The table below lists the density, formation energy and Poisson's ratio of 7 crystals that contain calcium, calculated with MACE-MPA-0 in MACE. The mean atomic mass is not a result of the calculations. It follows directly from the formula.

```
crystal    structure  density (g/cm³)  formation energy (eV/atom)  mean atomic mass (u)  Poisson's ratio
Ca2SiCO6         R32             2.65                       -2.63                  21.6             0.31
Ca4SnAs         I4mm             3.23                       -0.73                  59.0             0.25
CaNbNO2         P4mm             4.29                       -2.26                  35.8             0.30
CaIn2C2         P2/m             5.20                        0.80                  58.7             0.32
CaZn10Cd      P6/mmm             6.41                       -0.07                  67.2             0.35
SrCaPt6O8       Pm-3            11.66                       -1.18                  89.1             0.35
Ca3GeS          Pnma             2.63                       -1.13                  45.0             0.29
```

On the whole, the Poisson's ratio follows the density: where the density is higher, the Poisson's ratio is usually higher too. An exception is Ca4SnAs: its density (3.23 g/cm³) is higher than that of Ca2SiCO6 (2.65 g/cm³), yet its Poisson's ratio (0.25) is lower than that of Ca2SiCO6 (0.31).